The table lists 8 crystals of space group I4/mmm together with their density and volume per atom, as calculated with PET-MAD-S 1.6 in UPET 0.3.1. The mean atomic mass needs no calculation, since the formula fixes it.

| crystal | density (g/cm³) | volume per atom (Å³) | mean atomic mass (u) |
|---|---|---|---|
| W2S5O | 4.893 | 23.08 | 68 |
| Ca4As2O | 3.428 | 22.57 | 47 |
| Nb2O5 | 3.355 | 18.80 | 38 |
| YRu2Si2 | 7.021 | 16.42 | 69 |
| Ba2IrO4 | 8.217 | 15.33 | 76 |
| Al3Ni | 4.247 | 13.65 | 35 |
| NiCu3 | 9.278 | 11.16 | 62 |
| Hf3Nb2O10 | 9.239 | 10.56 | 59 |

As a rough rule here, the higher the density, the smaller the volume per atom. Compare W2S5O with Nb2O5. The density is higher for W2S5O (4.893 g/cm³ against 3.355 g/cm³), but the volume per atom of W2S5O is larger (23.08 Å³ against 18.80 Å³). In W2S5O the atoms have more room than in Nb2O5, but they are also heavier on average, 68 u versus 38 u. Because density is mass divided by volume, this heavier mass is what makes W2S5O the denser one. A further exception is YRu2Si2 compared with Al3Ni. Although the density of YRu2Si2 is higher (7.021 g/cm³ versus 4.247 g/cm³), its volume per atom is larger (16.42 Å³ versus 13.65 Å³). The higher density of YRu2Si2 comes entirely from the mass of its atoms. They average 69 u, against 35 u in Al3Ni, which outweighs the larger volume per atom of YRu2Si2. None of the other crystals reaches the volume per atom of W2S5O, which is 23.08 Å³, and none goes below that of Hf3Nb2O10, which is 10.56 Å³. The mean volume per atom is 18.07 Å³ among the 5 crystals that contain oxygen and 13.74 Å³ among those that don't.